Calculated values of densities of states near the Fermi level are reported here for 9 crystals of space group I4/mmm. They were obtained with SIESTA at the WC level. The atomic positions and cell parameters used were those obtained from a previous PBEsol relaxation. Unlike the other columns, the mean atomic mass is obtained from the formula alone and not from the calculations.

| crystal | mean atomic mass (u) | DOS within 0.2 eV of the Fermi level (states/eV per atom) |
|---|---|---|
| ZrCo2Si2 | 53.1 | 0.5 |
| Hg4SnSe5 | 131.6 | 0.3 |
| Sr2RuS2O2 | 53.2 | 0.5 |
| AlFe7 | 52.2 | 1.0 |
| Cd4SnSe5 | 96.3 | 0.1 |
| Zr2TaP3 | 76.1 | 0.5 |
| Zn4SnSe5 | 77.5 | 0.2 |
| HfTi2N3 | 52.7 | 0.4 |
| HfTa2C3 | 96.1 | 0.3 |

AlFe7 shows the highest density of states near the Fermi level of all entries, 1.0 states/eV per atom. At the other end of the range lies Cd4SnSe5, with 0.1 states/eV per atom. There is a general tendency for the mean atomic mass to decrease as the density of states near the Fermi level increases. The trend does not hold for Sr2RuS2O2 and HfTi2N3. The density of states near the Fermi level is higher for Sr2RuS2O2 (0.5 states/eV per atom) than for HfTi2N3 (0.4 states/eV per atom), but the mean atomic mass of Sr2RuS2O2, 53.2 u, is higher than the 52.7 u of HfTi2N3. Averaged over the 3 crystals that contain selenium, the density of states near the Fermi level is 0.2 states/eV per atom. For the other crystals the average is 0.5 states/eV per atom. In the series Zn4SnSe5 0.2 states/eV per atom, Cd4SnSe5 0.1 states/eV per atom, Hg4SnSe5 0.3 states/eV per atom, only one element is replaced by members further down its group, but the density of states near the Fermi level follows no uniform direction.